**Crystals with the fluorite structure: minimum direct gaps**

The following data cover 9 crystals with the fluorite structure. Their minimum direct gaps were calculated with G0W0@PBE, using VASP. The geometries were taken from an earlier relaxation with PBEsol. Unlike the other values, the mean atomic mass is fixed by the formula and was not calculated.

```
crystal	mean atomic mass (u)	minimum direct gap (eV)
TiO2	26.62	3.002
BaCl2	69.41	7.968
BeF2	15.67	10.982
MgF2	20.77	11.004
SrCl2	52.84	8.104
PbF2	81.73	6.555
BaF2	58.44	9.759
HfO2	70.16	5.208
CaF2	26.02	10.903
```

Of the crystals listed, MgF2 has the largest minimum direct gap (11.004 eV) and TiO2 the smallest minimum direct gap (3.002 eV). The minimum direct gaps and mean atomic masses broadly run in opposite directions: crystals with a larger minimum direct gap mostly show a lower mean atomic mass. BaCl2 is an exception: its minimum direct gap is larger than that of TiO2 (7.968 eV against 3.002 eV), yet its mean atomic mass is higher (69.41 u against 26.62 u). Replacing one element by the next in its group does not move the minimum direct gap consistently one way: BeF2 10.982 eV, MgF2 11.004 eV, CaF2 10.903 eV.